Calculated values for crystals of three elements: density and volume per atom

For 7 crystals of three elements, the density and volume per atom were computed with GPAW using PBEsol. The values are collected in the table below. The column for mean atomic mass stands apart from the others, being derived from the formula rather than calculated.

```
crystal,density (g/cm³),mean atomic mass (u),volume per atom (Å³)
Li2AgBi (F-43m),7.198,83,19.07
Al4Ga3Tl (R-3m),5.865,65,18.45
VMoN2 (P6_3/mmc),7.984,44,9.09
Pt4Si3Ge (Pmn2_1),12.741,117,15.27
Cd4S3O (P-43m),5.258,70,22.18
HfNb3C4 (Pmmn),9.318,63,11.26
CoNiP2 (Pmma),6.265,45,11.90
```

Crystals with a larger volume per atom tend to have a higher mean atomic mass as well. A comparison of Cd4S3O with Pt4Si3Ge runs the other way. With 22.18 Å³ against 15.27 Å³, the volume per atom of Cd4S3O is larger, while its mean atomic mass, 70 u against 117 u, is lower.